This table lists the volume per atom and electron–phonon coupling constant of 12 crystals of space group Fm-3m, as calculated with PBEsol in the unnamed plane-wave code.

| crystal | volume per atom (Å³) | electron–phonon coupling λ |
|---|---|---|
| AlCu7 | 11.7 | 0.2 |
| AlRh7 | 13.5 | 0.4 |
| TaMo3 | 15.8 | 0.3 |
| Pt7Sn | 15.5 | 0.3 |
| Ba2HfTaO6 | 13.9 | 0.2 |
| InAg6Sn | 17.9 | 0.3 |
| AlAg7 | 16.5 | 0.2 |
| Al7Cu | 15.4 | 0.4 |
| Al7Pt | 15.4 | 0.5 |
| Cu7Si | 11.4 | 0.2 |
| Y6Al2O | 23.5 | 0.3 |
| InAg7 | 17.2 | 0.2 |

Volume per atom ranges from 11.4 Å³ for Cu7Si to 23.5 Å³ for Y6Al2O. Volume per atom shows no clear dependence on electron–phonon coupling constant here. Averaged over the 3 crystals that contain copper, the volume per atom is 12.8 Å³. For the rest it is 16.6 Å³.